# A survey of distance to the site's neighbours and substitution energy in strontium-doped crystals

What follows is a table of 12 strontium-doped crystals, each given with its distance to the site's neighbours and substitution energy. None of these figures was measured: they come from calculations with r2SCAN, carried out in the unnamed code.

| crystal | crystal structure | defect | mean distance to neighbours (Å) | substitution energy (eV) |
|---|---|---|---|---|
| MoN | P6_3/mmc | Sr-doped, cell of 32 atoms | 2.38 | 1.6 |
| YTaO4 | P2/c | Sr-doped, cell of 24 atoms | 2.51 | 4.9 |
| Y3Sc4N7 | R3m | Sr-doped, cell of 42 atoms | 2.53 | 4.0 |
| CaPdBN | P4/nmm | Sr-doped, cell of 64 atoms | 2.69 | 0.3 |
| BaTiO3 | P4mm | Sr-doped, cell of 40 atoms | 2.80 | -0.2 |
| ThSc3As4 | Pm-3m | Sr-doped, cell of 32 atoms | 2.86 | 0.9 |
| K2Na3Br5 | I4/mmm | Sr-doped, cell of 50 atoms | 3.04 | 1.0 |
| ThPt2 | cubic Laves | Sr-doped, cell of 24 atoms | 3.28 | 0.2 |
| Ba2MgAs2 | Cmc2_1 | Sr-doped, cell of 30 atoms | 3.28 | -0.1 |
| Th5Bi3 | P6_3/mcm | Sr-doped, cell of 32 atoms | 3.35 | 0.2 |
| BaAgBi | P6_3/mmc | Sr-doped, cell of 24 atoms | 3.66 | 0.3 |
| KHg2 | Imma | Sr-doped, cell of 24 atoms | 3.79 | -0.5 |

Broadly speaking, distance to the site's neighbours and substitution energy move in opposite directions in this table. One departure from the rule concerns Sr-doped BaAgBi and Sr-doped BaTiO3. Although Sr-doped BaAgBi has the larger distance to the site's neighbours (3.66 Å, compared with 2.80 Å), its substitution energy of 0.3 eV is higher than the -0.2 eV of Sr-doped BaTiO3. Those 3 crystals that contain nitrogen average 2.53 Å in distance to the site's neighbours, while the remaining ones average 3.17 Å.

The defects considered here are neutral, and their energies refer to atoms exchanged with the pure elements.